# Crystals that contain cadmium, with calculated band gap and density

Below are 7 crystals that contain cadmium. For each, the table gives band gap and density as calculated with vdW-DF-cx in SIESTA.

| crystal | structure | band gap (eV) | density (g/cm³) |
|---|---|---|---|
| CdAuSn2 | P-3m1 | 0.0 | 9.002 |
| Zn3Cd3Te2Se2S2 | Pc | 0.8 | 5.279 |
| Cd2SeS | R3m | 0.7 | 5.268 |
| MgCdTe2 | R3m | 1.3 | 4.703 |
| Sc4ZnCdO8 | F-43m | 3.1 | 4.617 |
| RbCdHCO3 | P-6m2 | 1.1 | 4.329 |
| Ca3CdF8 | Pm-3m | 5.1 | 3.984 |

Band gap and density tend to move in opposite directions. Where the band gap is larger, the density is mostly lower. Compare Zn3Cd3Te2Se2S2 with Cd2SeS. Zn3Cd3Te2Se2S2 has the larger band gap (0.8 eV against 0.7 eV), but its density is higher (5.279 g/cm³ against 5.268 g/cm³). The highest density is that of CdAuSn2, at 9.002 g/cm³. The lowest density is that of Ca3CdF8, at 3.984 g/cm³.